For 18 films that contain titanium, the table gives the mean nearest-neighbour distance and surface energy, as calculated with PET-OMAD-S in UPET 0.3.1.

| crystal | crystal structure | film | mean nearest-neighbour distance (Å) | surface energy (J/m²) |
|---|---|---|---|---|
| ZrTi2O(100) | Cmmm | 11.7 Å | 2.113 | 1.7 |
| Ti2Mo2CN(100) | I-4m2 | 8.5 Å | 2.014 | 2.1 |
| ZrTiNbN3(010) | Imm2 | 4.4 Å | 2.127 | 1.3 |
| Ti2Mo3(100) | C2/m | 12.7 Å | 2.587 | 2.3 |
| ZrTiN2(11-20) | R-3m | 9.4 Å | 2.082 | 2.8 |
| TiCoMo(010) | Ima2 | 8.8 Å | 2.425 | 2.7 |
| Ti2SiGe(100) | C2/m | 8.7 Å | 2.605 | 1.1 |
| HfTi3N2(010) | Amm2 | 6.9 Å | 2.058 | 2.1 |
| TiTaC(110) | Imma | 8.7 Å | 2.098 | 2.3 |
| TiO2(010) | P2_1/c | 9.7 Å | 1.873 | 2.2 |
| ZrTiSi2(010) | Pmc2_1 | 10.3 Å | 2.511 | 2.3 |
| TiWAsP(010) | Imm2 | 8.3 Å | 2.440 | 2.3 |
| TiRe(010) | Cmmm | 9.1 Å | 2.606 | 2.6 |
| TiSiGe(110) | F222 | 4.2 Å | 2.489 | 2.0 |
| TiAlCu2(110) | P4mm | 6.2 Å | 2.484 | 1.7 |
| ZrTi4N5(001) | I4/m | 6.5 Å | 2.062 | 1.3 |
| TiTaVC3(110) | I4mm | 8.6 Å | 2.055 | 1.6 |
| TiSi(100) | Cmmm | 7.2 Å | 2.626 | 1.7 |

Sorting by surface energy gives no clear order in the mean nearest-neighbour distance. For the 3 crystals that contain molybdenum, the surface energy averages 2.4 J/m². For the remaining crystals it averages 1.9 J/m². Range of the surface energy: from 1.1 J/m² for Ti2SiGe(100) to 2.8 J/m² for ZrTiN2(11-20).